This table collects calculated maximum gap near the Fermi level and maximum atomic spin moment for 8 point defects in crystals that contain bismuth, obtained with LAK in VASP 6.6.1. Before these calculations, all structures had been relaxed with r2SCAN.

| crystal | crystal structure | defect | max. gap near the Fermi level (eV) | max. spin moment of an atom (μB) |
|---|---|---|---|---|
| BiSbS3 | – | Pb-doped, sheet, cell of 20 atoms | 1.07 | 0.14 |
| ScBiO3 | R3c | Pb-doped, cell of 30 atoms | 1.65 | 0.23 |
| ScAl2BiO6 | R3 | Sc vacancy, cell of 39 atoms | 3.34 | 0.25 |
| InBi2SbTe4S2 | – | Bi-on-Te antisite (site 4 of 4), sheet, cell of 20 atoms | 0.54 | 0.28 |
| Cs2AgBiBr6 | Fm-3m | Te-doped, cell of 30 atoms | 0.90 | 0.46 |
| HfCoBi | half-Heusler | Fe-doped, cell of 24 atoms | 0.54 | 1.86 |
| BiFeO3 | R3c | Bi vacancy, cell of 29 atoms | 0.51 | 4.01 |
| MnBi2Te4 | – | 12.5% Sn, sheet | 0.49 | 4.37 |

The largest maximum gap near the Fermi level in the table belongs to the Sc vacancy in ScAl2BiO6 (3.34 eV), the smallest to MnBi2Te4 with 12.5% Sn (0.49 eV). Where the maximum gap near the Fermi level is larger, the maximum atomic spin moment is usually smaller. The Sc vacancy in ScAl2BiO6 has a larger maximum gap near the Fermi level than Pb-doped BiSbS3 (3.34 eV against 1.07 eV), yet its maximum atomic spin moment is larger: 0.25 μB against 0.14 μB. For the 3 crystals that contain oxygen, the mean maximum gap near the Fermi level comes to 1.83 eV. The remaining crystals average 0.71 eV.